# Band gaps across crystals that contain indium, as calculated

GPAW calculations at the PBE0@PBE level supplied the band gaps of the 10 crystals that contain indium collected here. These calculations start from structures that had already been relaxed with PBEsol. The mean atomic mass column is read off the formula, not computed in the runs.

| crystal | structure | mean atomic mass (u) | band gap (eV) |
|---|---|---|---|
| Ga2In3N5 | Cm | 55 | 1.71 |
| YIn2N3 | Immm | 60 | 1.98 |
| AlGa2In3N6 | Cm | 50 | 2.40 |
| Ga3InP4 | Cm | 56 | 2.71 |
| AlInP2 | Pmn2_1 | 51 | 2.72 |
| LiInTe2 | I-42d | 94 | 2.88 |
| NaInS2 | R-3m | 50 | 3.51 |
| Zn2AlIn3O8 | R-3m | 45 | 4.02 |
| In2SiSnO7 | Cm | 44 | 4.44 |
| In2Si2O7 | C2/m | 36 | 5.47 |

The largest band gap in the table belongs to In2Si2O7, at 5.47 eV, and the smallest band gap to Ga2In3N5, at 1.71 eV. Sorting the table by mean atomic mass reveals a broad trend: crystals with a higher mean atomic mass mostly have a smaller band gap. One pair that goes against it is LiInTe2 and Ga2In3N5. Although LiInTe2 has the higher mean atomic mass, 94 u compared with 55 u, its band gap of 2.88 eV is larger than the 1.71 eV of Ga2In3N5. Averaged over the 3 crystals that contain oxygen, the band gap comes to 4.64 eV. For the others it is 2.56 eV.